We ran MACE-MPA-0 calculations in MACE 0.3.16 for 9 point defects in crystals that contain vanadium, and the table gives their defect formation energy, outward shift of the neighbours and maximum shift of a host atom.

```
crystal    crystal structure                                                     defect  defect formation energy (eV)  mean outward shift of neighbours (Å)  max. shift of a host atom (Å)
Ta2NbVC4                Pmm2           Nb-on-C antisite (site 4 of 4), cell of 32 atoms                          4.60                                  0.22                            0.7
TiVIn3Cu3               P4mm                               Ti vacancy, cell of 31 atoms                          0.92                                 −0.06                            0.4
NbVGa6                  C2/m  Ga vacancy (next to 8 Ga, 2 Nb and 2 V), cell of 23 atoms                          0.92                                 −0.04                            0.1
ZrVAl6                P4/mmm                               Zr vacancy, cell of 31 atoms                          1.98                                 −0.09                            0.1
VNiSi           half-Heusler                                V vacancy, cell of 23 atoms                          1.18                                  0.06                            0.1
NbVN2                   Pmm2                         Nb-on-V antisite, cell of 32 atoms                         −0.33                                  0.06                            0.1
VZn3              Cu3Au type                               Zn vacancy, cell of 31 atoms                          1.53                                 −0.02                            0.0
V                        bcc                                V vacancy, cell of 31 atoms                          2.72                                 −0.04                            0.0
V5Ga2C3                 R-3m                         V-on-Ga antisite, cell of 40 atoms                          1.19                                 −0.01                            0.0
```

The outward shift of the neighbours ranges from −0.09 Å for the Zr vacancy in ZrVAl6 up to 0.22 Å for the Nb-on-C antisite in Ta2NbVC4. For these crystals, the outward shift of the neighbours and the maximum shift of a host atom show no evident connection. The 3 crystals that contain niobium have a mean outward shift of the neighbours of 0.08 Å. The others average −0.03 Å.

The defects are neutral, and their energies refer to atoms exchanged with the pure elements.